The table below lists the Young's modulus, density, elastic constant C33 and bulk modulus of 11 crystals of two elements, calculated with PBEsol in the unnamed plane-wave code.

| crystal | Young's modulus (GPa) | density (g/cm³) | C33 (GPa) | bulk modulus (GPa) |
|---|---|---|---|---|
| ZrC (NiAs type) | 355 | 6.745 | 348 | 234.17 |
| TaN (wurtzite) | 195 | 12.672 | 556 | 264.61 |
| Nb8Au (I4/mmm) | 147 | 9.932 | 273 | 190.06 |
| Sc3S2 (R-3m) | 122 | 3.501 | 155 | 89.07 |
| CaCu2 (I4/mmm) | 72 | 5.287 | 109 | 62.97 |
| TaAg4 (I4/m) | 110 | 12.214 | 183 | 149.95 |
| BaGa2 (P4/nmm) | 50 | 5.685 | 38 | 30.22 |
| Nb7Ru (I4/mmm) | 188 | 9.238 | 324 | 202.54 |
| SrSi2 (R-3m) | 104 | 3.282 | 135 | 60.27 |
| NbMo3 (P4/mmm) | 292 | 10.009 | 460 | 256.59 |
| Mg3P2 (P-3m1) | 78 | 2.330 | 103 | 63.67 |

Of all entries, BaGa2 has the lowest Young's modulus at 50 GPa, and ZrC the highest at 355 GPa. Taken as a whole, the table shows a tendency for the Young's modulus to be higher in crystals whose elastic constant C33 is higher. For TaN (elastic constant C33 556 GPa, Young's modulus 195 GPa) and ZrC (elastic constant C33 348 GPa, Young's modulus 355 GPa), the tendency fails: the higher elastic constant C33 belongs to TaN, yet its Young's modulus is lower.